## The formation energy and net spin moment per atom of crystals of four elements

I ran PBEsol calculations in Quantum ESPRESSO for 10 crystals of four elements, and the table below gives the formation energy and net spin moment per atom that came out of them. The mean atomic mass follows from the formula of each crystal and is not one of the calculated results.

```
crystal      structure  mean atomic mass (u)  formation energy (eV/atom)  net moment per atom (μB)
Ti2MnCuO6           R3                    31                      -2.294                       0.4
MnFe2NiB4           Pm                    34                      -0.437                       0.4
HfTiV2O8          Cmm2                    38                      -2.859                       0.2
Ti2TaNbO8         Pnc2                    41                      -2.904                       0.1
RhWMo2O8          Cmm2                    51                      -1.754                       0.1
MnFeMo4B4         P4/m                    54                      -0.506                       0.4
Mn6GaInN2       P4/mmm                    54                      -0.344                       0.7
Sr2RuBiO6        Fm-3m                    58                      -1.792                       0.3
Cr2AlSbSe6          R3                    73                      -0.475                       0.6
Fe5Co6CuPt2       P4mm                    78                      -0.024                       1.8
```

The net spin moment per atom and the formation energy broadly go together here, so that a larger net spin moment per atom usually comes with a higher formation energy. Not every pair fits, though. Ti2MnCuO6 has a net spin moment per atom of 0.4 μB and RhWMo2O8 one of 0.1 μB, so Ti2MnCuO6 is the one with the larger net spin moment per atom, and still its formation energy of -2.294 eV/atom is lower than the -1.754 eV/atom of RhWMo2O8. Among the crystals that contain oxygen, of which there are 5, the mean net spin moment per atom comes to 0.2 μB. The other crystals have a mean of 0.8 μB. These calculations do not settle whether each of these crystals can be made, and some of them exist only on paper.